We calculated the densities of states near the Fermi level of 7 crystals that contain germanium with rev-vdW-DF2 in CP2K and list the results below. The crystal structures had been relaxed beforehand with PBE. The mean atomic mass requires no calculation, since the formula alone fixes it.

```
crystal     structure  mean atomic mass (u)  DOS within 0.2 eV of the Fermi level (states/eV per atom)
V6SiGe           Pm-3                    51                                                       1.46
LaIrGe3          I4mm                   110                                                       0.29
ZrTiSi2Ge2       F222                    57                                                       0.37
PdGe             Pnma                    90                                                       0.26
Si5Ge3C2        I-4m2                    38                                                       0.12
Ge5Sn            P3m1                    80                                                       0.07
WMoSi2Ge2        C2/m                    80                                                       0.16
```

The mean atomic mass and the density of states near the Fermi level show no clear relation in this table. No crystal in the table exceeds V6SiGe in density of states near the Fermi level, at 1.46 states/eV per atom, and none falls below Ge5Sn, at 0.07 states/eV per atom.